## Calculated ionisation energy and band gap of films with (11-20) faces

Below are 11 films with (11-20) faces. Their ionisation energy and band gap were calculated with HSE06@PBE. The program was GPAW 26.7.0. Before these calculations, all structures were relaxed with PBEsol.

| crystal | crystal structure | film | ionisation energy (eV) | band gap (eV) |
|---|---|---|---|---|
| Pb2SeS(11-20) | P3m1 | 7.6 Å | 5.01 | 2.1 |
| SiGe(11-20) | P3m1 | 5.9 Å, H-capped | 5.10 | 2.1 |
| Al2SbP(11-20) | P3m1 | 10.2 Å | 5.23 | 1.5 |
| AlInAsP(11-20) | R3m | 8.2 Å | 5.73 | 1.9 |
| AlBN2(11-20) | R3m | 8.5 Å | 5.94 | 3.8 |
| GaAlP2(11-20) | R3m | 5.8 Å | 6.00 | 1.1 |
| ZnSiN2(11-20) | R3m | 7.6 Å | 6.47 | 2.6 |
| MgO(11-20) | P6_3/mmc | 7.0 Å | 6.61 | 4.6 |
| LiInS2(11-20) | – | 8 Å, S at the surface | 7.08 | 3.5 |
| SrBiSbO6(11-20) | P312 | 5.4 Å | 7.92 | 3.0 |
| Al2O3(11-20) | R-3c | 7.2 Å | 8.28 | 5.0 |

Crystals with a higher ionisation energy mostly have a larger band gap as well. Compare GaAlP2(11-20) with Pb2SeS(11-20). GaAlP2(11-20) has an ionisation energy of 6.00 eV, Pb2SeS(11-20) one of 5.01 eV. Still, GaAlP2(11-20) has a smaller band gap, with 1.1 eV against 2.1 eV. No crystal in the table has an ionisation energy above that of Al2O3(11-20), which is 8.28 eV. No crystal has one below that of Pb2SeS(11-20), which is 5.01 eV.